# Density of states near the Fermi level and maximum atomic spin moment of crystals of space group P-6m2

The 7 crystals of space group P-6m2 in the following table were each treated with TPSS in VASP, and the table shows the calculated density of states near the Fermi level and maximum atomic spin moment. Each crystal structure was first relaxed with PBE, and the calculations were then performed on the relaxed structures.

| crystal | DOS within 0.2 eV of the Fermi level (states/eV per atom) | max. spin moment of an atom (μB) |
|---|---|---|
| Cr3Fe3Ge2 | 0.77 | 1.967 |
| Cr3Fe3Sn2 | 0.65 | 2.255 |
| La2FeBiO6 | 0.28 | 3.613 |
| Cr3Fe3Pb2 | 0.52 | 2.390 |
| ScV2IN2 | 0.74 | 0.620 |
| Co6WMo | 0.65 | 0.408 |
| Cr3In2Fe3 | 0.71 | 2.088 |

La2FeBiO6 has the largest maximum atomic spin moment in the table, at 3.613 μB, whereas the smallest maximum atomic spin moment belongs to Co6WMo, at 0.408 μB. As the density of states near the Fermi level becomes higher, the maximum atomic spin moment mostly becomes smaller, with some exceptions. Compare Cr3Fe3Ge2 with Co6WMo: Cr3Fe3Ge2 has the higher density of states near the Fermi level (0.77 states/eV per atom against 0.65 states/eV per atom) but the larger maximum atomic spin moment (1.967 μB against 0.408 μB).